The table summarizes r2SCAN results from VASP for the outward shift of the neighbours, maximum shift of a host atom and maximum gap near the Fermi level of 13 sodium vacancies.

```
crystal    crystal structure                                       defect  mean outward shift of neighbours (Å)  max. shift of a host atom (Å)  max. gap near the Fermi level (eV)
NaTaN2                  R-3m                 Na vacancy, cell of 27 atoms                                  0.03                           0.07                                1.82
NaSi2N3               Cmc2_1                 Na vacancy, cell of 35 atoms                                  0.08                           0.16                                4.92
Na4HgP2                 R-3m  Na vacancy (10-fold site), cell of 27 atoms                                 −0.10                           0.37                                1.22
KNaCl2                P4/mmm                 Na vacancy, cell of 31 atoms                                  0.31                           0.35                                5.73
NaS                 P6_3/mmc   Na vacancy (site 2 of 2), cell of 31 atoms                                  0.00                           0.11                                1.67
Na3ClO                 Pm-3m                 Na vacancy, cell of 34 atoms                                  0.04                           0.46                                2.69
Na2TaNbO6                 C2   Na vacancy (site 2 of 2), cell of 29 atoms                                 −0.03                           0.44                                4.18
NaCrO2                  R-3m                 Na vacancy, cell of 27 atoms                                  0.05                           0.08                                2.28
NaYS2                   R-3m                 Na vacancy, cell of 27 atoms                                  0.05                           0.05                                2.78
Na3BN2                P2_1/c   Na vacancy (4-fold site), cell of 23 atoms                                  0.15                           0.36                                2.25
NaLiTa2O6                 R3                 Na vacancy, cell of 39 atoms                                  0.03                           0.29                                4.94
NaCdP                 P6_3mc                 Na vacancy, cell of 23 atoms                                 −0.04                           0.15                                0.60
NaCl               rock salt                 Na vacancy, cell of 31 atoms                                  0.08                           0.08                                6.13
```

The maximum shift of a host atom spans from 0.05 Å for the Na vacancy in NaYS2 up to 0.46 Å for the Na vacancy in Na3ClO. The outward shift of the neighbours does not follow the maximum shift of a host atom in any clear way across this set.